## Films that contain nitrogen: density of states near the Fermi level and work function

This entry collects density of states near the Fermi level and work function of 12 films that contain nitrogen. We calculated everything with PBEsol, using GPAW.

| crystal | crystal structure | film | DOS within 0.2 eV of the Fermi level (states/eV per atom) | work function (eV) |
|---|---|---|---|---|
| LuSc2N3(10-10) | P-3m1 | 11.2 Å | 0.2 | 3.6 |
| TaN(10-10) | – | 8 Å, Ta at the surface | 0.4 | 4.0 |
| AlBAsN(010) | Cm | 3.9 Å | 0.5 | 4.3 |
| VMoN2(10-10) | P-3m1 | 9.6 Å | 0.5 | 4.5 |
| Zr3CN2(10-10) | P-3m1 | 5.6 Å | 0.5 | 3.6 |
| HfTaCN(11-20) | R3m | 4.7 Å | 0.5 | 3.9 |
| ZrN(110) | rock salt | 8.0 Å | 0.5 | 2.9 |
| WN(11-20) | WC type | 8.5 Å | 0.5 | 4.6 |
| Ti2CN(100) | Pmmn | 6.0 Å | 0.6 | 3.7 |
| Ta3Mo3P2N4(10-10) | – | 7 Å, P at the surface | 0.6 | 5.0 |
| HfTiN2(11-20) | P-6m2 | 6.1 Å | 0.7 | 3.8 |
| HfTiN(100) | Pmn2_1 | 4.7 Å | 1.0 | 3.5 |

Ta3Mo3P2N4(10-10) comes out with the largest work function, 5.0 eV. The smallest work function belongs to ZrN(110), at 2.9 eV. There is no obvious pattern linking work function to density of states near the Fermi level among these crystals.